Crystals of space group I4/mcm that contain oxygen: lattice parameter a and band gap

Below you'll find lattice parameter a and band gap for 11 crystals of space group I4/mcm that contain oxygen. These are calculated values (PBEsol, run in CP2K).

```
crystal   a (Å)  band gap (eV)
SrNbO3   5.6954           0.00
SrPbO3   5.9115           0.22
GaInO3   5.4597           0.35
AlInO3   5.2794           0.72
AlBiO3   5.3451           1.29
CaTiO3   5.3517           2.34
ScAlO3   5.1171           2.73
LaAlO3   5.3573           3.29
SrZrO3   5.7760           3.61
LuAlO3   5.1687           3.86
SrHfO3   5.7192           4.05
```

Of all the crystals listed, SrPbO3 has the largest lattice parameter a and ScAlO3 the smallest lattice parameter a: 5.9115 Å and 5.1171 Å, respectively. There's no clear trend linking the lattice parameter a to the band gap among these crystals. Averaged over the 4 crystals that contain strontium, the lattice parameter a is 5.7755 Å, compared with 5.2970 Å for the others. As a rule, measured band gaps are larger than those calculated with PBEsol.